**Net spin moment per atom and Fermi velocity across crystals of space group R-3m**

The table lists the net spin moment per atom and Fermi velocity of 10 crystals of space group R-3m, calculated with LAK in VASP. The crystal structures come from an earlier relaxation with PBEsol.

| crystal | net moment per atom (μB) | mean Fermi velocity (×10⁵ m/s) |
|---|---|---|
| MnFe3 | 2.74 | 4.21 |
| FeCo | 2.28 | 3.78 |
| Fe2CoNi | 2.03 | 3.46 |
| FeNi | 1.76 | 4.07 |
| Co3Ir | 1.63 | 4.53 |
| Co3Rh | 1.62 | 4.12 |
| FeCoNi2 | 1.53 | 3.69 |
| CoPd | 1.10 | 3.98 |
| CoNi2Ru | 1.04 | 3.44 |
| AlCo | 0.75 | 4.72 |

MnFe3 tops the table in net spin moment per atom with 2.74 μB. AlCo sits at the bottom with 0.75 μB. We see no clear trend linking the net spin moment per atom to the Fermi velocity in these data. The mean net spin moment per atom is 2.07 μB over the 5 crystals that contain iron and 1.23 μB over the others.